**A table of maximum shift of a host atom and outward shift of the neighbours for point defects in crystals that contain tin**

Here we look at 16 point defects in crystals that contain tin. For each one, LDA calculations in GPAW gave the maximum shift of a host atom and outward shift of the neighbours shown in the table.

| crystal | crystal structure | defect | max. shift of a host atom (Å) | mean outward shift of neighbours (Å) |
|---|---|---|---|---|
| Ge8Sn3C | Pm | Sn vacancy (next to 2 Ge and 2 Sn), cell of 23 atoms | 2.1 | −0.600 |
| Ge3Sn | P3m1 | Sn vacancy (site 2 of 2), cell of 31 atoms | 0.6 | −0.550 |
| SiGe10Sn | Pm | Ge vacancy (site 10 of 10), cell of 23 atoms | 2.0 | −0.460 |
| GeSn | P3m1 | Sn vacancy (site 1 of 4), cell of 31 atoms | 0.4 | −0.369 |
| Si4Ge3Sn | Pmm2 | Si vacancy (site 1 of 4), cell of 31 atoms | 0.3 | −0.260 |
| Si2Ge3SnN8 | Pm | N vacancy (site 4 of 8), cell of 27 atoms | 0.5 | −0.180 |
| ScSnSbTe4 | – | Te vacancy (next to 3 Sb), sheet, cell of 27 atoms | 0.2 | −0.160 |
| Si5Ge4Sn3 | P3m1 | Ge-on-Sn antisite (site 3 of 3), cell of 36 atoms | 0.1 | −0.135 |
| Si5SnC6 | P3m1 | Sn vacancy, cell of 47 atoms | 0.2 | −0.047 |
| SiGe7Sn4 | P3m1 | Si-on-Ge antisite (site 7 of 7), cell of 36 atoms | 0.0 | −0.033 |
| Cd2Sn2Se3S | R3m | Sn vacancy (next to 6 Se), cell of 31 atoms | 0.2 | −0.019 |
| SiGe2Sn | Cm | Ge-on-Si antisite (site 1 of 3), cell of 24 atoms | 0.0 | 0.037 |
| Ge2SnTe2Se | P3m1 | Sn vacancy, cell of 23 atoms | 0.2 | 0.062 |
| Si3Ge4Sn | P-43m | Sn-on-Ge antisite, cell of 32 atoms | 0.1 | 0.127 |
| Si4Ge5Sn | Cm | Sn-on-Ge antisite (site 4 of 5), cell of 30 atoms | 0.1 | 0.129 |
| Si2GeSn | P3m1 | Sn-on-Si antisite (next to 3 Ge and 1 Si), cell of 32 atoms | 0.2 | 0.141 |

The Sn-on-Si antisite in Si2GeSn has the largest outward shift of the neighbours, 0.141 Å, and the Sn vacancy in Ge8Sn3C the smallest, −0.600 Å. Compare the maximum shift of a host atom and outward shift of the neighbours columns: a larger maximum shift of a host atom tends to go with a smaller outward shift of the neighbours. An exception is the Sn-on-Si antisite in Si2GeSn: its maximum shift of a host atom is larger than that of the Si-on-Ge antisite in SiGe7Sn4 (0.2 Å against 0.0 Å), yet its outward shift of the neighbours is larger (0.141 Å against −0.033 Å).